**Table of crystals that contain scandium with their density of states near the Fermi level and Fermi velocity**

The following table collects calculated density of states near the Fermi level and Fermi velocity for 19 crystals that contain scandium. We obtain them with PBE in GPAW. A relaxation with PBEsol precedes these calculations and supplies the structures. The calculations do not produce the mean atomic mass. It follows from the formula.

```json
[
  {"crystal": "Sc2CuAg", "structure": "P4mm", "DOS within 0.2 eV of the Fermi level (states/eV per atom)": 1.31, "mean Fermi velocity (×10⁵ m/s)": 1.7, "mean atomic mass (u)": 65},
  {"crystal": "Sc2PBr", "structure": "P4/mmm", "DOS within 0.2 eV of the Fermi level (states/eV per atom)": 1.17, "mean Fermi velocity (×10⁵ m/s)": 2.7, "mean atomic mass (u)": 50},
  {"crystal": "ScZrCu2", "structure": "P4/mmm", "DOS within 0.2 eV of the Fermi level (states/eV per atom)": 1.10, "mean Fermi velocity (×10⁵ m/s)": 2.7, "mean atomic mass (u)": 66},
  {"crystal": "ScTiGa2", "structure": "Pmm2", "DOS within 0.2 eV of the Fermi level (states/eV per atom)": 1.10, "mean Fermi velocity (×10⁵ m/s)": 2.4, "mean atomic mass (u)": 58},
  {"crystal": "Mg2ScTa", "structure": "Pmm2", "DOS within 0.2 eV of the Fermi level (states/eV per atom)": 0.97, "mean Fermi velocity (×10⁵ m/s)": 2.9, "mean atomic mass (u)": 69},
  {"crystal": "ScVCu2", "structure": "P4/mmm", "DOS within 0.2 eV of the Fermi level (states/eV per atom)": 0.95, "mean Fermi velocity (×10⁵ m/s)": 2.6, "mean atomic mass (u)": 56},
  {"crystal": "ScVZn2", "structure": "P4/mmm", "DOS within 0.2 eV of the Fermi level (states/eV per atom)": 0.81, "mean Fermi velocity (×10⁵ m/s)": 2.1, "mean atomic mass (u)": 57},
  {"crystal": "ScGa2Mo", "structure": "Pmm2", "DOS within 0.2 eV of the Fermi level (states/eV per atom)": 0.70, "mean Fermi velocity (×10⁵ m/s)": 3.2, "mean atomic mass (u)": 70},
  {"crystal": "ScNbGa2", "structure": "Pmm2", "DOS within 0.2 eV of the Fermi level (states/eV per atom)": 0.69, "mean Fermi velocity (×10⁵ m/s)": 3.1, "mean atomic mass (u)": 69},
  {"crystal": "ScPt3", "structure": "Cu3Au type", "DOS within 0.2 eV of the Fermi level (states/eV per atom)": 0.67, "mean Fermi velocity (×10⁵ m/s)": 4.0, "mean atomic mass (u)": 158},
  {"crystal": "ScNbGa2", "structure": "P4/mmm", "DOS within 0.2 eV of the Fermi level (states/eV per atom)": 0.67, "mean Fermi velocity (×10⁵ m/s)": 3.0, "mean atomic mass (u)": 69},
  {"crystal": "Sc2ZnPb", "structure": "P4/mmm", "DOS within 0.2 eV of the Fermi level (states/eV per atom)": 0.63, "mean Fermi velocity (×10⁵ m/s)": 3.1, "mean atomic mass (u)": 91},
  {"crystal": "ScTaAlGa", "structure": "Pmm2", "DOS within 0.2 eV of the Fermi level (states/eV per atom)": 0.63, "mean Fermi velocity (×10⁵ m/s)": 3.9, "mean atomic mass (u)": 81},
  {"crystal": "Sc2ZnAl", "structure": "P4/mmm", "DOS within 0.2 eV of the Fermi level (states/eV per atom)": 0.63, "mean Fermi velocity (×10⁵ m/s)": 3.3, "mean atomic mass (u)": 46},
  {"crystal": "ScSe", "structure": "rock salt", "DOS within 0.2 eV of the Fermi level (states/eV per atom)": 0.59, "mean Fermi velocity (×10⁵ m/s)": 6.7, "mean atomic mass (u)": 62},
  {"crystal": "ScS", "structure": "rock salt", "DOS within 0.2 eV of the Fermi level (states/eV per atom)": 0.51, "mean Fermi velocity (×10⁵ m/s)": 7.5, "mean atomic mass (u)": 39},
  {"crystal": "ScInCu2", "structure": "Heusler", "DOS within 0.2 eV of the Fermi level (states/eV per atom)": 0.36, "mean Fermi velocity (×10⁵ m/s)": 6.0, "mean atomic mass (u)": 72},
  {"crystal": "ScB2", "structure": "P6/mmm", "DOS within 0.2 eV of the Fermi level (states/eV per atom)": 0.30, "mean Fermi velocity (×10⁵ m/s)": 6.0, "mean atomic mass (u)": 22},
  {"crystal": "ScBi", "structure": "rock salt", "DOS within 0.2 eV of the Fermi level (states/eV per atom)": 0.19, "mean Fermi velocity (×10⁵ m/s)": 6.4, "mean atomic mass (u)": 127}
]
```

The lowest Fermi velocity belongs to Sc2CuAg (1.7 ×10⁵ m/s), the highest Fermi velocity to ScS (7.5 ×10⁵ m/s). When we move to crystals whose Fermi velocity is higher, the density of states near the Fermi level mostly becomes lower. Compare Sc2PBr with ScVZn2: the Fermi velocity is 2.7 ×10⁵ m/s for Sc2PBr and 2.1 ×10⁵ m/s for ScVZn2, while the density of states near the Fermi level is 1.17 states/eV per atom and 0.81 states/eV per atom. So the crystal with the higher Fermi velocity here has the higher density of states near the Fermi level.